## Table of calculated elastic constant C13 and mean nearest-neighbour distance for crystals of three elements

This section reports calculated elastic constant C13 and mean nearest-neighbour distance for 8 crystals of three elements. All values were obtained with r2SCAN as implemented in the unnamed code.

| crystal | C13 (GPa) | mean nearest-neighbour distance (Å) |
|---|---|---|
| NbPO5 (P4/nmm) | 56.6 | 1.5940 |
| HfTiC2 (I4_1/amd) | 120.0 | 2.2158 |
| AlIn3N4 (R-3m) | 96.5 | 2.2353 |
| Zn5CdS6 (P3m1) | 45.2 | 2.3473 |
| SrCaF4 (P4/mmm) | 49.0 | 2.4065 |
| Ge2SeS3 (R-3m) | 26.3 | 2.4446 |
| TiTaCo6 (P-6m2) | 146.5 | 2.4456 |
| Sc2GaCo (P4/mmm) | 74.5 | 2.7858 |

In this table, the mean nearest-neighbour distance shows no clear dependence on the elastic constant C13. At the two ends of the range in mean nearest-neighbour distance are NbPO5, with 1.5940 Å, and Sc2GaCo, with 2.7858 Å.